### Calculated minimum direct gaps of crystals of three elements

The table lists minimum direct gaps for 9 crystals of three elements, calculated with LDA in VASP. All structures had been relaxed with r2SCAN before these calculations. Mean atomic mass: obtained from the formula, not computed.

```json
[
  {"crystal": "Al4GaN5", "structure": "R-3m", "minimum direct gap (eV)": 4.02, "mean atomic mass (u)": 24.77},
  {"crystal": "Si3Ge4Sn", "structure": "Pmm2", "minimum direct gap (eV)": 0.28, "mean atomic mass (u)": 61.69},
  {"crystal": "TiGeO4", "structure": "P-42_1m", "minimum direct gap (eV)": 1.34, "mean atomic mass (u)": 30.75},
  {"crystal": "YIn3O6", "structure": "R3", "minimum direct gap (eV)": 2.06, "mean atomic mass (u)": 52.94},
  {"crystal": "NbSbO4", "structure": "P2_1/c", "minimum direct gap (eV)": 2.16, "mean atomic mass (u)": 46.44},
  {"crystal": "GaCuS2", "structure": "I-42d", "minimum direct gap (eV)": 0.76, "mean atomic mass (u)": 49.35},
  {"crystal": "Sr3Si2Sb4", "structure": "C2/c", "minimum direct gap (eV)": 0.47, "mean atomic mass (u)": 89.56},
  {"crystal": "GaInO3", "structure": "R32", "minimum direct gap (eV)": 1.86, "mean atomic mass (u)": 46.51},
  {"crystal": "ZnIn2Se4", "structure": "I-4", "minimum direct gap (eV)": 0.85, "mean atomic mass (u)": 87.27}
]
```

Si3Ge4Sn has the smallest minimum direct gap in the table, at 0.28 eV. The largest minimum direct gap, 4.02 eV, is found for Al4GaN5. Where the mean atomic mass is higher, the minimum direct gap is mostly smaller.

The tendency does not hold in every case. Compare YIn3O6 and TiGeO4: the former has the higher mean atomic mass (52.94 u against 30.75 u), but its minimum direct gap is larger (2.06 eV against 1.34 eV). Among the 3 crystals that contain gallium, the minimum direct gap averages 2.21 eV. The other crystals average 1.19 eV.